### Crystals of four elements: minimum direct gaps

Below are 9 crystals of four elements with their minimum direct gaps. The values come from B3LYP calculations in the unnamed plane-wave code. The geometries used here come from relaxations with PBE. The mean atomic mass needs no calculation beyond the formula itself.

| crystal | minimum direct gap (eV) | mean atomic mass (u) |
|---|---|---|
| Li2BiAsF12 (P-1) | 5.035 | 33 |
| NaTa3Zn2O10 (P4/mmm) | 2.377 | 54 |
| Ba3Nb2ZnO9 (P-3m1) | 4.867 | 54 |
| SrCaHf2O6 (P4/mmm) | 5.704 | 58 |
| Ba2NaTa3O10 (P4/mmm) | 4.205 | 63 |
| BaCaHf2O6 (P4/mmm) | 5.607 | 63 |
| ScNbPb2O6 (Pmm2) | 3.939 | 65 |
| CaHf2PbO6 (P4/mmm) | 5.093 | 70 |
| K2SnPbBr6 (P4/mmm) | 1.893 | 88 |

In this table the mean atomic mass and the minimum direct gap show no clear relation. Averaged over the 3 crystals that contain calcium, the minimum direct gap is 5.468 eV, against 3.719 eV for the rest.